**Computed density of states near the Fermi level and maximum shift of a host atom for tellurium vacancies**

Each of the 7 tellurium vacancies in the table was calculated with PBE+D3(BJ) using VASP 6.6.1, and the columns give their density of states near the Fermi level and maximum shift of a host atom.

```
crystal     crystal structure                                                                   defect  DOS within 0.4 eV of the Fermi level (states/eV per atom)  max. shift of a host atom (Å)
ZrTe2               CdI2 type  Te vacancy, −0.75% biaxial strain in the (0001) plane, cell of 26 atoms                                                       0.45                           0.25
Sn2Te2SeS                P3m1                               Te vacancy (site 1 of 2), cell of 23 atoms                                                       0.41                           0.20
ReMo3Te4S4                 Pm                               Te vacancy (site 2 of 4), cell of 23 atoms                                                       0.24                           0.20
TaWTeS3                  P3m1                                             Te vacancy, cell of 23 atoms                                                       0.41                           0.11
HfTiTe4                 P-3m1                              Te vacancy (next to 3 Hf), cell of 23 atoms                                                       0.52                           0.08
ZrHf2TeS5                P3m1                                             Te vacancy, cell of 35 atoms                                                       0.26                           0.07
Hf2TeSe3                 P3m1                                             Te vacancy, cell of 23 atoms                                                       0.33                           0.04
```

The maximum shift of a host atom ranges from 0.04 Å for the Te vacancy in Hf2TeSe3 to 0.25 Å for the Te vacancy in ZrTe2. The density of states near the Fermi level does not follow the maximum shift of a host atom in any recognisable way here.